Elastic constant C12, longitudinal speed of sound and density of crystals that contain molybdenum

Each of the 9 crystals that contain molybdenum in the table has its elastic constant C12, longitudinal speed of sound and density listed, as calculated with PET-OMat-S in UPET 0.3.1.

| crystal | C12 (GPa) | longitudinal speed of sound (km/s) | density (g/cm³) |
|---|---|---|---|
| Ti2TaRu4Mo (P4/mmm) | 157 | 5.227 | 10.689 |
| MnMo (CsCl type) | 176 | 5.327 | 9.384 |
| TaCo4Mo (F-43m) | 145 | 5.664 | 11.540 |
| ZrWMoC2 (R3m) | 119 | 6.016 | 10.173 |
| Ni2Mo (P6_3/mmc) | 161 | 6.183 | 9.707 |
| SrMoO3 (cubic perovskite) | 120 | 6.217 | 5.720 |
| Ti2Mo2CN (I-4m2) | 115 | 6.646 | 6.802 |
| In2MoO6 (P-31m) | 131 | 6.737 | 6.367 |
| TiMoN2 (P-3m1) | 154 | 8.676 | 7.193 |

Crystals with a higher longitudinal speed of sound mostly have a lower density. Compare TiMoN2 with SrMoO3. With 8.676 km/s, TiMoN2 has a higher longitudinal speed of sound than SrMoO3 (6.217 km/s), and still its density of 7.193 g/cm³ is higher than that of SrMoO3, which is 5.720 g/cm³. No crystal here exceeds the density of TaCo4Mo, which is 11.540 g/cm³, and none falls below that of SrMoO3, which is 5.720 g/cm³. Compare Ni2Mo and SrMoO3. Their longitudinal speeds of sound are nearly equal (6.183 km/s against 6.217 km/s), yet the density of Ni2Mo is 9.707 g/cm³ and that of SrMoO3 is 5.720 g/cm³.